Calculations with VASP 6.6.1 at the r2SCAN level furnish the maximum gap near the Fermi level, change in volume per atom and distance to the site's neighbours of the 7 point defects in crystals that contain oxygen collected in the following table.

```
crystal    crystal structure                     defect  max. gap near the Fermi level (eV)  change in volume (%)  mean distance to neighbours (Å)
LuAlO3                   R3c                     25% Cd                               4.467                 12.36                             2.22
LiNbO3                   R3c                     25% Ru                               1.631                  0.78                             2.12
Ta3NbN4O4                 Cm                    12.5% C                               1.209                  0.96                             2.00
WO3                   P6/mmm                   11.1% Nb                               1.020                  1.04                             1.96
Sr3V2O8                 R-3m                   12.5% Sn                               3.854                  1.91                             1.93
Cu2O                   Pn-3m                    12.5% N                               0.759                 -0.41                             1.80
LaVO4               I4_1/amd  W-doped, cell of 36 atoms                               3.462                  1.38                             1.79
```

The maximum gap near the Fermi level and the change in volume per atom broadly rise together: where the one is larger, the other is usually larger as well. The tendency does not hold for LiNbO3 with 25% Ru and WO3 with 11.1% Nb. Although the maximum gap near the Fermi level of LiNbO3 with 25% Ru is larger (1.631 eV as against 1.020 eV), its change in volume per atom of 0.78 % is smaller than the 1.04 % of WO3 with 11.1% Nb. The maximum gap near the Fermi level ranges from 0.759 eV for Cu2O with 12.5% N to 4.467 eV for LuAlO3 with 25% Cd.